Crystals that contain nitrogen: volume per atom and minimum direct gap

The table below gives the volume per atom and minimum direct gap of 8 crystals that contain nitrogen. All values were obtained from PBE calculations carried out in VASP.

```
crystal      structure  volume per atom (Å³)  minimum direct gap (eV)
Al2BN3          P6_3mc                 9.146                     4.41
HfSi4GeN8          I-4                10.933                     2.39
BC2N            P222_1                 5.929                     2.11
Ca3Ga2N4          C2/c                14.033                     1.92
Sc2AlInN4         P2/m                11.201                     1.50
Y4Sc2AlInN8         Pm                12.949                     0.68
ScGa3In4N8          Pm                14.255                     0.48
Ge2SnN4           Imma                11.397                     0.48
```

Averaged over the 3 crystals that contain indium, the minimum direct gap is 0.89 eV. For the other crystals the mean is 2.26 eV. The minimum direct gap broadly decreases as the volume per atom increases across the table. The comparison of Ca3Ga2N4 with Ge2SnN4 runs counter to this trend. Although Ca3Ga2N4 has the larger volume per atom of the two (14.033 Å³ against 11.397 Å³), its minimum direct gap is larger (1.92 eV against 0.48 eV).